## Computed mean nearest-neighbour distance and density for crystals of space group I4/m

The table lists the mean nearest-neighbour distance and density of 13 crystals of space group I4/m, as calculated with PBEsol in Quantum ESPRESSO. The mean atomic mass was obtained from the formula, not from the calculations.

| crystal | mean nearest-neighbour distance (Å) | mean atomic mass (u) | density (g/cm³) |
|---|---|---|---|
| La6GaIn8Ge | 2.99 | 118.40 | 7.2 |
| CoNi4Si10 | 2.31 | 38.30 | 5.0 |
| Co4NiSi10 | 2.30 | 38.35 | 5.1 |
| Zr5CN4 | 2.28 | 52.42 | 7.3 |
| Hf5CN4 | 2.25 | 96.05 | 13.8 |
| ZrHfPb2O6 | 2.18 | 78.01 | 9.4 |
| Sr2HfTaO6 | 2.14 | 63.07 | 8.0 |
| Ti5CN4 | 2.10 | 30.74 | 5.4 |
| ZrTi4N5 | 2.08 | 35.27 | 5.9 |
| Ca2ZrTiO6 | 2.05 | 31.52 | 4.4 |
| RbRu4O8 | 2.03 | 47.52 | 6.7 |
| NbPbO3 | 1.98 | 69.62 | 7.6 |
| NiO2 | 1.84 | 30.23 | 4.8 |

Of the listed crystals, Hf5CN4 has the highest density, at 13.8 g/cm³, and Ca2ZrTiO6 the lowest, at 4.4 g/cm³. In general, the mean atomic mass is higher where the density is higher. An exception is seen for Sr2HfTaO6 and La6GaIn8Ge: Sr2HfTaO6 has the higher density of the two (8.0 g/cm³ against 7.2 g/cm³), yet its mean atomic mass is lower (63.07 u against 118.40 u). A volume per atom of 27.46 Å³ is found for La6GaIn8Ge, against 13.11 Å³ for Sr2HfTaO6. Because density is mean atomic mass over volume per atom, this larger volume makes La6GaIn8Ge the less dense of the two, even with its heavier atoms. The 3 crystals that contain hafnium have a mean density of 10.4 g/cm³, against 5.9 g/cm³ for the remaining crystals. The density increases steadily down the group in the series Ti5CN4 5.4 g/cm³, Zr5CN4 7.3 g/cm³, Hf5CN4 13.8 g/cm³, in which only one element is varied.